## Table of band gap and net spin moment per atom for crystals of space group R-3m

For 8 crystals of space group R-3m, band gap and net spin moment per atom were calculated with PBE in VASP and are given in the table.

```
crystal,band gap (eV),net moment per atom (μB)
MnZn3,0.000,0.7
Eu2SeO,0.000,3.5
AlInFe2Co4,0.000,1.3
CrCo3,0.000,0.9
Zn2Cr3AlS8,0.429,0.6
NdCuO2,0.513,0.8
TaVO4,0.529,0.3
Na2V3Cl8,1.262,0.7
```

Where the net spin moment per atom was larger, the band gap was mostly smaller. NdCuO2 and MnZn3 did not fit the tendency. NdCuO2 had the larger net spin moment per atom, 0.8 μB against 0.7 μB, and still the larger band gap, 0.513 eV against 0.000 eV.